Below are 6 crystals of three elements. The density and volume per atom in the table come from PBEsol+D3(BJ) calculations run in the unnamed code. Unlike the other columns, the mean atomic mass comes from the formula, not from the calculations.

| crystal | density (g/cm³) | volume per atom (Å³) | mean atomic mass (u) |
|---|---|---|---|
| Ti2HC (R-3m) | 4.822 | 9.36 | 27.19 |
| NaHF2 (R-3m) | 2.214 | 11.62 | 15.50 |
| KMgF3 (cubic perovskite) | 3.230 | 12.38 | 24.08 |
| KTaO3 (cubic perovskite) | 7.139 | 12.47 | 53.61 |
| GeCN2 (R-3m) | 3.416 | 13.69 | 28.16 |
| LuIO (P4/nmm) | 8.414 | 20.91 | 105.96 |

There is a tendency for the density to be higher where the mean atomic mass is higher. The trend breaks for GeCN2 and Ti2HC. Although GeCN2 has the higher mean atomic mass of the two (28.16 u and 27.19 u), its density is lower, at 3.416 g/cm³ against 4.822 g/cm³. The volume per atom explains why GeCN2 ends up less dense than Ti2HC despite its heavier atoms: 13.69 Å³ versus 9.36 Å³. With density equal to mean atomic mass over volume per atom, the larger volume decides the comparison. The extremes of the density are LuIO at 8.414 g/cm³ and NaHF2 at 2.214 g/cm³.